### Results for crystals of space group P-4m2 that contain tellurium: band gaps

The table below lists the band gaps of 6 crystals of space group P-4m2 that contain tellurium, calculated with SCAN in VASP 6.6.1. These values refer to structures relaxed beforehand with PBEsol. The mean atomic mass is not a result of the calculations. It follows directly from the formula.

| crystal | band gap (eV) | mean atomic mass (u) |
|---|---|---|
| Cd2TeSe | 0.80 | 107.85 |
| Hg2TeS | 0.00 | 140.21 |
| Cd2TeS | 0.82 | 96.12 |
| HgCdTe2 | 0.00 | 142.05 |
| Cd4TeSeS2 | 0.85 | 90.04 |
| HgZnTe2 | 0.20 | 130.29 |

The 3 crystals that contain mercury have a mean band gap of 0.07 eV, against 0.82 eV for the others. There is a general tendency for the band gap to be smaller in crystals whose mean atomic mass is higher, with some departures.